Point defects in crystals that contain strontium: gap between filled and empty levels, distance to the site's neighbours and change in volume per atom

Here the gap between filled and empty levels, distance to the site's neighbours and change in volume per atom of 8 point defects in crystals that contain strontium are shown. Each value was calculated in VASP 6.6.1, with r2SCAN as the method.

```
crystal     crystal structure                      defect  gap between filled and empty levels (eV)  mean distance to neighbours (Å)  change in volume (%)
Sr4Te3S                 Pm-3m  Ba-doped, cell of 32 atoms                                       2.2                            3.364                  1.21
BaSrHfTiO6              F-43m   Y-doped, cell of 40 atoms                                       0.0                            2.738                 -1.21
SrTiO3       cubic perovskite  La-doped, cell of 40 atoms                                       0.0                            2.724                  0.24
SrCa3F8                 Pm-3m                     12.5% O                                       1.6                            2.640                  1.17
Sr3AlAs3                 Cmce  Si-doped, cell of 28 atoms                                       0.0                            2.443                 -0.45
Sr3P2O8                  R-3m                     12.5% F                                       1.8                            2.268                  3.36
Sr2PdO3                  Immm   F-doped, cell of 30 atoms                                       0.0                            2.254                  0.93
SrRuP2O8                 C2/m                     12.5% N                                       0.5                            1.667                  0.91
```

- It can be seen that gap between filled and empty levels and change in volume per atom mostly rise together: the crystals with a larger gap between filled and empty levels usually have a larger change in volume per atom.
- The trend does not hold everywhere. Compared with Sr3P2O8 with 12.5% F, Ba-doped Sr4Te3S has a larger gap between filled and empty levels (2.2 eV against 1.8 eV), but its change in volume per atom is smaller (1.21 % against 3.36 %).
- The table can be split into the 5 crystals that contain oxygen and the rest. The mean gap between filled and empty levels is 0.5 eV for the first group and 1.3 eV for the second.